Worked example: change in volume per atom and distance to the site's neighbours of point defects in crystals that contain tantalum

In this example, 9 point defects in crystals that contain tantalum are compared. Their change in volume per atom and distance to the site's neighbours were calculated with PET-OMat-S, using UPET 0.3.1.

```
crystal      crystal structure                                         defect  change in volume (%)  mean distance to neighbours (Å)
K2TaNbO6                  P4mm                      W-doped, cell of 40 atoms                  −1.2                           1.9754
Ta3Al2Mo3C4               P3m1                                         25% Si                  −1.0                           2.8791
Ta2Si                     Ibam  25% Nb, −1% biaxial strain in the (100) plane                   0.3                           3.0057
TaN                    WC type                                         25% Nb                   0.3                           2.2482
Ta2Nb3N5                 P-6m2                                        6.67% C                   0.3                           2.2404
TaNbSi4                     P2                                       8.33% Al                   1.0                           2.8800
Ta3AlC2               P6_3/mmc                                         25% Cd                   1.5                           3.1073
Ta2O5                     Cmmm                                         25% Zr                   3.7                           2.0991
Ta3Nb2N5                  Amm2                                          10% S                   4.4                           2.3649
```

If the distance to the site's neighbours and the change in volume per atom of the crystals are compared, no clear pattern is found. The largest distance to the site's neighbours in the table is found for Ta3AlC2 with 25% Cd (3.1073 Å), and the smallest distance to the site's neighbours for W-doped K2TaNbO6 (1.9754 Å). The table can be split into the 3 crystals that contain nitrogen and the rest. The mean distance to the site's neighbours is 2.2845 Å for the first group and 2.6578 Å for the second.